Crystals that contain silicon: maximum zone-centre phonon frequency without LO shift, density and formation energy

For this table we took 14 crystals that contain silicon and ran SevenNet-0 calculations in SevenNet 0.13.0 to get their maximum zone-centre phonon frequency without LO shift, density and formation energy. We did not compute the mean atomic mass. We just read it off the chemical formula.

```
crystal                max. phonon at Γ, no LO shift (cm⁻¹)  density (g/cm³)  mean atomic mass (u)  formation energy (eV/atom)
HfCoSi (half-Heusler)                                   269              9.2                 88.50                      -0.720
Si3Sb4 (Fd-3m)                                          278              5.1                 81.61                       0.338
CoMoSi (half-Heusler)                                   292              7.2                 60.99                      -0.189
CaCuSi (P-62m)                                          311              3.9                 43.90                      -0.285
PdPt3Si3Ge (Pm)                                         340             11.2                106.07                      -0.622
VMoSi4 (C2/m)                                           353              5.4                 43.21                      -0.500
CaNi4Si2Pb (P-6m2)                                      360              6.8                 67.28                      -0.374
VW3Si7Ge (Imm2)                                         361              8.8                 72.64                      -0.370
HfCoPtSi2 (I-4m2)                                       545             11.0                 97.73                      -0.788
Si3Ge3N8 (R3)                                           872              4.6                 29.59                      -0.543
HfSiGeSnO8 (I-4m2)                                      934              6.3                 43.83                      -2.370
Ti2SiPbO8 (P3m1)                                       1018              2.5                 38.25                      -2.342
HfSi5N8 (Pm)                                           1062              4.4                 30.78                      -1.113
LuScSi2O7 (C2)                                         1070              4.8                 35.28                      -3.262
```

On the whole, formation energy and maximum zone-centre phonon frequency without LO shift pulled in opposite directions here. Where the formation energy was higher, the maximum zone-centre phonon frequency without LO shift was mostly lower. An exception we marked was VW3Si7Ge. Its formation energy of -0.370 eV/atom was higher than the -0.720 eV/atom of HfCoSi, but its maximum zone-centre phonon frequency without LO shift of 361 cm⁻¹ came out higher than the 269 cm⁻¹ of HfCoSi. LuScSi2O7 stood out with the highest maximum zone-centre phonon frequency without LO shift of the set, 1070 cm⁻¹, and HfCoSi with the lowest maximum zone-centre phonon frequency without LO shift, 269 cm⁻¹.